Calculations with PBEsol in SIESTA provided the formation energy and volume per atom of 6 crystals that contain hafnium, which are listed in the table below. The mean atomic mass in the table is not a calculated result but follows directly from the chemical formula.

| crystal | structure | formation energy (eV/atom) | mean atomic mass (u) | volume per atom (Å³) |
|---|---|---|---|---|
| HfNbV2N4 | P3m1 | -1.5693 | 53.7 | 9.727 |
| Hf2ZnPd | P4/mmm | -0.4218 | 132.2 | 17.357 |
| ZrHfTiNbSi4 | Pm | -0.8651 | 65.4 | 15.980 |
| HfNb2WN4 | P-6m2 | -1.3620 | 75.5 | 10.603 |
| ZrHf | WC type | 0.0031 | 134.9 | 22.096 |
| Hf3WO8 | C2/m | -3.1069 | 70.6 | 12.133 |

Crystals with a higher formation energy tend to have a larger volume per atom as well. The comparison of HfNbV2N4 with Hf3WO8 departs from the trend: the formation energy is -1.5693 eV/atom for HfNbV2N4 and -3.1069 eV/atom for Hf3WO8, but the volume per atom is 9.727 Å³ and 12.133 Å³, so HfNbV2N4 has the smaller value.

Of all entries, ZrHf shows the largest volume per atom and HfNbV2N4 the smallest, with values of 22.096 Å³ and 9.727 Å³. A mean volume per atom of 12.103 Å³ is found for the 3 crystals that contain niobium, compared with 17.195 Å³ for the rest.